Table of density of states near the Fermi level, work function, mean nearest-neighbour distance and surface energy for films with (10-11) faces

This table holds the density of states near the Fermi level, work function, mean nearest-neighbour distance and surface energy of 8 films with (10-11) faces. The numbers come from PBE calculations run in Quantum ESPRESSO 7.5.

```json
[
  {"crystal": "Sb(10-11)", "crystal structure": "R-3m", "film": "14.4 Å", "DOS within 0.2 eV of the Fermi level (states/eV per atom)": 0.2, "work function (eV)": 4.5, "mean nearest-neighbour distance (Å)": 2.9599, "surface energy (J/m²)": 0.31},
  {"crystal": "GeSb2Te4(10-11)", "crystal structure": "R-3m", "film": "11.2 Å", "DOS within 0.2 eV of the Fermi level (states/eV per atom)": 0.4, "work function (eV)": 4.8, "mean nearest-neighbour distance (Å)": 2.8828, "surface energy (J/m²)": 0.23},
  {"crystal": "AgAu(10-11)", "crystal structure": "R-3m", "film": "7.5 Å", "DOS within 0.2 eV of the Fermi level (states/eV per atom)": 0.3, "work function (eV)": 4.8, "mean nearest-neighbour distance (Å)": 2.8732, "surface energy (J/m²)": 0.85},
  {"crystal": "In2Ag(10-11)", "crystal structure": "P-3m1", "film": "13.4 Å", "DOS within 0.2 eV of the Fermi level (states/eV per atom)": 0.4, "work function (eV)": 4.0, "mean nearest-neighbour distance (Å)": 2.8637, "surface energy (J/m²)": 0.52},
  {"crystal": "GeBi2Te2S2(10-11)", "crystal structure": "R-3m", "film": "3.5 Å", "DOS within 0.2 eV of the Fermi level (states/eV per atom)": 0.3, "work function (eV)": 4.3, "mean nearest-neighbour distance (Å)": 2.6641, "surface energy (J/m²)": 0.23},
  {"crystal": "Rh(10-11)", "crystal structure": "hcp", "film": "8.3 Å", "DOS within 0.2 eV of the Fermi level (states/eV per atom)": 1.8, "work function (eV)": 5.1, "mean nearest-neighbour distance (Å)": 2.6610, "surface energy (J/m²)": 2.14},
  {"crystal": "CaAl2Ge2(10-11)", "crystal structure": "P-3m1", "film": "13.0 Å", "DOS within 0.2 eV of the Fermi level (states/eV per atom)": 0.1, "work function (eV)": 4.2, "mean nearest-neighbour distance (Å)": 2.6258, "surface energy (J/m²)": 0.87},
  {"crystal": "Cu3Pd2(10-11)", "crystal structure": "R-3m", "film": "7.0 Å", "DOS within 0.2 eV of the Fermi level (states/eV per atom)": 0.8, "work function (eV)": 4.8, "mean nearest-neighbour distance (Å)": 2.5202, "surface energy (J/m²)": 1.56}
]
```

Compare the mean nearest-neighbour distance and surface energy columns. Mostly, where the mean nearest-neighbour distance is larger, the surface energy is lower. The trend is not strict. For AgAu(10-11) the mean nearest-neighbour distance is 2.8732 Å, for GeBi2Te2S2(10-11) it is 2.6641 Å. So AgAu(10-11) has the larger mean nearest-neighbour distance. But the surface energy of AgAu(10-11) (0.85 J/m²) is higher than that of GeBi2Te2S2(10-11) (0.23 J/m²).